Crystals of space group Immm: mean nearest-neighbour distance and density

For 14 crystals of space group Immm, the table gives mean nearest-neighbour distance and density. The values come from SevenNet-0 calculations that I run in SevenNet 0.13.0. No calculation goes into the mean atomic mass. The formula fixes it.

| crystal | mean nearest-neighbour distance (Å) | mean atomic mass (u) | density (g/cm³) |
|---|---|---|---|
| NiCu2 | 2.494 | 61.9 | 9.029 |
| Al2InFe3Co6 | 2.463 | 57.5 | 7.846 |
| Zr2HfC3 | 2.344 | 66.2 | 8.471 |
| Zr2HfN3 | 2.273 | 67.2 | 9.215 |
| Gd2TiN3 | 2.271 | 67.4 | 8.411 |
| Sc2InN3 | 2.263 | 41.1 | 5.713 |
| Zr4MoN5 | 2.262 | 53.1 | 7.416 |
| Sr2MnO3 | 2.213 | 46.4 | 4.905 |
| Ag2PdO2 | 2.160 | 70.8 | 8.165 |
| Al3In2N5 | 2.111 | 38.1 | 5.962 |
| YZrB4 | 2.109 | 37.2 | 5.579 |
| Ca2CuO3 | 2.064 | 31.9 | 4.160 |
| TiV3O8 | 1.953 | 27.4 | 4.353 |
| Ca2BeF6 | 1.932 | 22.6 | 3.046 |

- I see a tendency for the density to be higher in crystals whose mean atomic mass is higher.
- Compare Ag2PdO2 with NiCu2. The mean atomic mass is 70.8 u for Ag2PdO2 and 61.9 u for NiCu2. The density is 8.165 g/cm³ and 9.029 g/cm³. So Ag2PdO2 has the higher mean atomic mass and yet the lower density.
- Density is mean atomic mass over volume per atom, so Ag2PdO2 ends up less dense than NiCu2 despite its heavier atoms. Its volume per atom is 14.404 Å³, against 11.390 Å³ for NiCu2.
- Ca2BeF6 has the lowest density, 3.046 g/cm³, and Zr2HfN3 the highest, 9.215 g/cm³.